Below are 9 crystals with the wurtzite structure. For each, the lattice parameter c, Young's modulus and density are given. The values come from r2SCAN+D3(BJ) calculations in GPAW 26.7.0.

```
crystal  c (Å)  Young's modulus (GPa)  density (g/cm³)
CdSe     7.036                   39.8            5.616
CdS      6.730                   45.1            4.804
GaAs     6.570                  117.2            5.320
AlAs     6.566                  110.5            3.736
ZnSe     6.520                   79.1            5.397
GaP      6.340                  139.6            4.118
AlP      6.331                  126.9            2.365
BP       5.278                  396.1            3.003
AlN      4.969                  330.4            3.287
```

In most cases a higher Young's modulus goes with a smaller lattice parameter c. This is a tendency, not a law. Compare GaAs and ZnSe. The Young's modulus of GaAs is higher: 117.2 GPa against 79.1 GPa. But its lattice parameter c is larger: 6.570 Å against 6.520 Å.